This table collects calculated density and volume per atom for 17 crystals of three elements, obtained with rev-vdW-DF2 in Quantum ESPRESSO 7.5. The mean atomic mass is fixed by the formula of each crystal.

```
crystal             density (g/cm³)  volume per atom (Å³)  mean atomic mass (u)
AlB2N3 (P-3m1)                  2.3                 10.90                 15.10
InPS4 (I222)                    3.0                 25.54                 45.67
Ca2SO (P-4m2)                   3.0                 17.45                 32.05
Sc4GeC2 (R3m)                   3.5                 18.49                 39.50
MoSn2S6 (R-3)                   4.5                 21.66                 58.41
ZnGeO2 (Pmma)                   4.6                 15.50                 42.50
Sc2GeTe4 (R-3m)                 5.3                 30.09                 96.13
W3Se4O5 (Amm2)                  5.9                 22.36                 78.95
TiMoSe4 (P-6m2)                 6.0                 21.29                 76.62
Cu3GeO4 (Cm)                    6.1                 11.09                 40.91
WMoO6 (Pmc2_1)                  6.1                 12.73                 46.97
BaSn3O4 (Cm)                    6.2                 18.66                 69.68
Cr2SbP2 (P6_3/mmc)              6.4                 14.88                 57.54
Pb8Se7S (Pmmm)                  8.0                 28.98                140.15
WMoTe4 (C2/m)                   8.6                 25.57                131.70
NbW3Te8 (P-6m2)                 8.9                 25.97                138.77
PtSeO (P3m1)                   10.6                 15.09                 96.68
```

The volume per atom ranges from 10.90 Å³ for AlB2N3 to 30.09 Å³ for Sc2GeTe4. A larger volume per atom mostly goes with a higher mean atomic mass in this table. InPS4 has a larger volume per atom than PtSeO, 25.54 Å³ against 15.09 Å³. Its mean atomic mass is nevertheless lower, 45.67 u against 96.68 u. Ca2SO and WMoO6 also depart from the tendency. Although Ca2SO has the larger volume per atom of the two (17.45 Å³ against 12.73 Å³), its mean atomic mass of 32.05 u is lower than the 46.97 u found for WMoO6.